## Results for crystals of space group P-3m1, mean nearest-neighbour distance and density

Below are mean nearest-neighbour distance and density for 13 crystals of space group P-3m1. Every value comes from PET-OMat-S calculations done in UPET.

```
crystal	mean nearest-neighbour distance (Å)	density (g/cm³)
Hf5MoC4	2.224	11.6
Cu2AuBi3	2.752	11.2
Cu2Ag	2.593	9.3
Rh3Si2	2.418	8.6
ZnCoTe2	2.679	7.7
GaInN2	2.094	6.5
Ba2MnCoO6	2.101	5.7
Te2SeO9	1.860	4.9
Li2CuBr3	2.719	4.3
Rb2PtGe2	2.780	3.9
ZrAl4C4	2.048	3.8
CaMg2As2	2.751	3.3
SrAl2Si2	2.669	2.9
```

Looking down the mean nearest-neighbour distance column, the values run from 1.860 Å for Te2SeO9 to 2.780 Å for Rb2PtGe2. Plotted against each other, density and mean nearest-neighbour distance scatter without a clear trend in this set.